Effective hole mass and band gap of crystals that contain bismuth

Below are calculated values of the effective hole mass and band gap for 6 crystals that contain bismuth, obtained with LAK in VASP. The geometries used here come from earlier relaxations with PBE+D3(BJ). The mean atomic mass listed in the table is taken from the formula rather than from the calculations.

| crystal | hole mass (mₑ) | band gap (eV) | mean atomic mass (u) |
|---|---|---|---|
| BiSb3S6 (R3m) | 0.28 | 0.70 | 76.7 |
| Bi4S4BrCl3 (Pm) | 0.76 | 2.41 | 95.9 |
| Bi4S4Br3Cl (Pm) | 0.86 | 2.48 | 103.3 |
| Bi2S2BrCl (Pmn2_1) | 0.79 | 2.47 | 99.6 |
| BiSbTeSe2 (R3m) | 0.13 | 0.67 | 123.3 |
| Sc2BiSbTe2Se4 (Cm) | 0.21 | 0.72 | 99.2 |

As a rule, though not in every case, the crystals with a larger effective hole mass are also those with a larger band gap. BiSb3S6 and Sc2BiSbTe2Se4 run against this tendency. Although the effective hole mass of BiSb3S6 is larger, 0.28 mₑ as against 0.21 mₑ, its band gap (0.70 eV) is smaller than that of Sc2BiSbTe2Se4 (0.72 eV).

Taken as a group, the 3 crystals that contain chlorine average 2.45 eV in band gap, against 0.70 eV for all other entries. At one end of the range sits Bi4S4Br3Cl, whose band gap is 2.48 eV, and at the other end sits BiSbTeSe2, with 0.67 eV.